### Calculated density, formation energy and mean nearest-neighbour distance of crystals of space group P-6m2

The table below lists the density, formation energy and mean nearest-neighbour distance of 9 crystals of space group P-6m2, calculated with PBEsol in VASP.

\begin{tabular}{lrrr}
\hline
crystal & density (g/cm³) & formation energy (eV/atom) & mean nearest-neighbour distance (Å) \\
\hline
ZrHf7N8 & 13.2 & -1.95 & 2.2474 \\
ScTaCO & 9.3 & -1.57 & 2.1772 \\
TiWCS & 9.3 & -0.76 & 2.2257 \\
SrAlPt & 7.1 & -0.75 & 2.7659 \\
ZnPbS2 & 5.5 & -0.28 & 2.6607 \\
RbIn6Au4 & 10.2 & -0.28 & 2.9065 \\
Ga6CuPt & 8.4 & -0.12 & 2.5742 \\
Mn3Fe3Ge2 & 8.7 & -0.11 & 2.4719 \\
Ag3Au & 12.9 & -0.02 & 2.8499 \\
\hline
\end{tabular}

For the crystals listed, the density gives no reliable indication of the formation energy. The density ranges from 5.5 g/cm³ for ZnPbS2 to 13.2 g/cm³ for ZrHf7N8.